Elemental crystals and their Debye temperature, Poisson's ratio and elastic constant C12

This page gathers Debye temperature, Poisson's ratio and elastic constant C12 for 15 elemental crystals. None of these numbers are measured. They come from r2SCAN+rVV10 calculations run in VASP.

```
crystal  structure  elastic Debye temperature (K)  Poisson's ratio  C12 (GPa)
Al             hcp                         439.28           0.3470       66.5
Pb         diamond                         104.06           0.3633       28.2
Rh             fcc                         510.68           0.2565      207.6
Pd             fcc                         263.28           0.3957      179.6
Ta             bcc                         259.95           0.3487      168.1
Sn         diamond                         213.10           0.2685       33.9
Ir             fcc                         446.87           0.2426      259.9
Cu             fcc                         378.61           0.3447      154.3
W              bcc                         383.37           0.2913      213.0
Ge         diamond                         373.47           0.2072       48.5
Si         diamond                         659.88           0.2164       63.3
Au             fcc                         138.47           0.4384      156.5
Os             hcp                         482.02           0.2402      256.1
Ni             fcc                         520.52           0.2913      179.7
Pt             fcc                         222.02           0.4063      252.7
```

The Debye temperature ranges from 104.06 K for Pb up to 659.88 K for Si. If you compare pairs of crystals, the one with the higher Poisson's ratio mostly has the lower Debye temperature. Compare Ni with Ge: Ni has a higher Poisson's ratio (0.2913 versus 0.2072), and still its Debye temperature of 520.52 K is higher than the 373.47 K of Ge.